Values of energy above the bulk, density of states near the Fermi level, band gap and work function for 14 sheets that contain sulfur are given below. They were calculated with the unnamed code at the PBE+D3(BJ) level.

\begin{tabular}{lrrrrr}
\hline
crystal & form & energy above the bulk (J/m²) & DOS within 0.2 eV of the Fermi level (states/eV per atom) & band gap (eV) & work function (eV) \\
\hline
NbSbS4 & 3 layers & 0.42 & 0.176 & 0.0 & 5.6 \\
ReMoS4 & 5 layers & 0.61 & 0.453 & 0.0 & 4.4 \\
GeSeS & 4 layers & 0.38 & 0.131 & 0.0 & 5.7 \\
VWS4 & 4 layers & 0.62 & 0.490 & 0.0 & 5.9 \\
Hf2Te2SeS & 4 layers & 0.46 & 0.161 & 0.0 & 4.8 \\
NiPS3 & 2 layers & 0.39 & 0.249 & 0.0 & 5.2 \\
NbSnS4 & single layer & 0.42 & 0.452 & 0.0 & 5.7 \\
VMoS4 & 3 layers & 0.61 & 0.534 & 0.0 & 6.0 \\
TaSeS & 2 layers & 0.56 & 0.488 & 0.0 & 4.9 \\
NbMoS4 & 2 layers & 0.62 & 0.496 & 0.0 & 6.1 \\
VS2 & 4 layers & 0.65 & 0.685 & 0.0 & 5.5 \\
NbSnSe2S2 & 3 layers & 0.42 & 0.397 & 0.0 & 5.4 \\
Ta4MoS10 & single layer & 0.55 & 0.498 & 0.0 & 5.9 \\
NbVSnS6 & 2 layers & 0.49 & 0.404 & 0.0 & 5.8 \\
\hline
\end{tabular}

- Crystals with a higher energy above the bulk mostly have a higher density of states near the Fermi level as well.
- ReMoS4 and Ta4MoS10 go against this tendency. ReMoS4 has the higher energy above the bulk of the two (0.61 J/m² against 0.55 J/m²). Yet its density of states near the Fermi level is lower: 0.453 states/eV per atom against 0.498 states/eV per atom.
- The highest energy above the bulk is found for VS2, with 0.65 J/m². The lowest is found for GeSeS, with 0.38 J/m².
- The mean energy above the bulk is 0.60 J/m² for crystals that contain molybdenum, of which there are 4. For the rest it is 0.48 J/m².